Listed below are 8 crystals that contain mercury together with their elastic constant C11 and density. These values were obtained from LDA calculations in CP2K.

| crystal | structure | C11 (GPa) | density (g/cm³) |
|---|---|---|---|
| HgCdTe2 | P3m1 | 65.5 | 6.984 |
| Hg4TeSe3 | P3m1 | 72.3 | 8.194 |
| Cd3HgS4 | P-43m | 77.6 | 5.646 |
| HgSe2 | Pa-3 | 60.6 | 8.120 |
| CdHgS2 | P-4m2 | 94.0 | 6.370 |
| Al2HgTe4 | P-42m | 56.2 | 5.856 |
| Hg5Se2S3 | I-4m2 | 89.2 | 8.000 |
| Mg2HgSeS2 | P3m1 | 87.3 | 4.464 |

The elastic constant C11 ranges from 56.2 GPa for Al2HgTe4 to 94.0 GPa for CdHgS2. The values of elastic constant C11 do not follow those of density in any recognizable pattern here. The 4 crystals that contain sulfur have a mean elastic constant C11 of 87.0 GPa, compared with 63.6 GPa for the remaining crystals. A close match in density does not imply a close match in elastic constant C11. The density of HgSe2 is 8.120 g/cm³ and that of Hg5Se2S3 is 8.000 g/cm³, while the corresponding elastic constants C11 are 60.6 GPa and 89.2 GPa.